Calculated mean nearest-neighbour distance, elastic constant C11, elastic constant C33 and elastic constant C44 for crystals of space group P4mm that contain carbon

We calculated the mean nearest-neighbour distance, elastic constant C11, elastic constant C33 and elastic constant C44 of 7 crystals of space group P4mm that contain carbon with SevenNet-0 in SevenNet. The table gives the values.

| crystal | mean nearest-neighbour distance (Å) | C11 (GPa) | C33 (GPa) | C44 (GPa) |
|---|---|---|---|---|
| HfTi3CN3 | 2.11 | 484 | 529.2 | 103.7 |
| TiTaCr2C2 | 1.96 | 342 | 440.2 | 69.8 |
| TiNbCr2C2 | 1.95 | 342 | 417.5 | 64.8 |
| Nb2Cr2CN | 2.04 | 342 | 337.1 | 62.6 |
| TiVCr2C2 | 1.95 | 424 | 398.6 | 37.2 |
| TiCr2MoC2 | 1.96 | 398 | 417.8 | 36.7 |
| HfV3CN3 | 2.02 | 373 | 304.5 | 6.1 |

Within this set, knowing the elastic constant C44 of a crystal said little about its mean nearest-neighbour distance.